For 12 films with (11-20) faces, the electron affinity and surface energy were calculated with PBE using PySCF 2.15.1. The results are collected in the following table.

| crystal | crystal structure | film | electron affinity (eV) | surface energy (J/m²) |
|---|---|---|---|---|
| AlInBiSb(11-20) | R3m | 9.2 Å | 3.79 | 0.35 |
| InAs(11-20) | wurtzite | 6.6 Å | 4.03 | 0.42 |
| AlIn2Sb2As(11-20) | P3m1 | 4.5 Å | 3.63 | 0.34 |
| BiSb(11-20) | R3m | 9.0 Å | 4.23 | 0.29 |
| Pb2SeS(11-20) | R-3m | 8.6 Å | 3.45 | 0.28 |
| CdSnTeSe(11-20) | R3m | 6.5 Å | 3.49 | 0.14 |
| Pb2TeSe(11-20) | R-3m | 4.5 Å | 3.50 | 0.18 |
| Cd2SeS(11-20) | P3m1 | 4.3 Å | 3.76 | 0.23 |
| Al2AsP(11-20) | P3m1 | 6.0 Å | 4.41 | 0.78 |
| AlInP2(11-20) | R3m | 8.1 Å | 4.15 | 0.69 |
| SnPbTeS(11-20) | R3m | 4.4 Å | 3.48 | 0.15 |
| In2AsP(11-20) | P3m1 | 10.7 Å | 4.21 | 0.43 |

The electron affinity ranges from 3.45 eV for Pb2SeS(11-20) to 4.41 eV for Al2AsP(11-20). As a rule, the crystals whose electron affinity is larger are also those whose surface energy is higher. The tendency is not without exceptions. One departure from the trend concerns BiSb(11-20) and InAs(11-20). With an electron affinity of 4.23 eV, BiSb(11-20) lies above InAs(11-20) at 4.03 eV, but its surface energy, 0.29 J/m², is lower than that of InAs(11-20), 0.42 J/m². Averaged over the 3 crystals that contain phosphorus, the electron affinity is 4.26 eV. For the others, the average is 3.71 eV.